Using VASP with AM05, density of states near the Fermi level and maximum atomic spin moment were calculated for 8 point defects in crystals that contain manganese. The table gives the results. Before these calculations, all structures had been relaxed using r2SCAN.

```
crystal     crystal structure                        defect  DOS within 0.4 eV of the Fermi level (states/eV per atom)  max. spin moment of an atom (μB)
MnCo2Sn               Heusler    Bi-doped, cell of 32 atoms                                                       0.49                             3.203
MnAlGe                 P4/nmm    In-doped, cell of 24 atoms                                                       0.48                             2.130
MnNiSb           half-Heusler  Sb vacancy, cell of 23 atoms                                                       0.42                             3.724
MnPt5P                 P4/mmm  Mn vacancy, cell of 27 atoms                                                       0.60                             3.830
Mn2ZnO6                 P-31m   O vacancy, cell of 26 atoms                                                       0.40                             2.414
MnCo2Si               Heusler    As-doped, cell of 32 atoms                                                       0.43                             3.001
MnFeNi3Pd3               Pmmm                      16.7% Li                                                       0.73                             3.706
Mn3Al10              P6_3/mmc    Re-doped, cell of 26 atoms                                                       0.52                             1.195
```

Here the density of states near the Fermi level gives no useful hint about the maximum atomic spin moment. The maximum atomic spin moment ranges from 1.195 μB for Re-doped Mn3Al10 to 3.830 μB for the Mn vacancy in MnPt5P.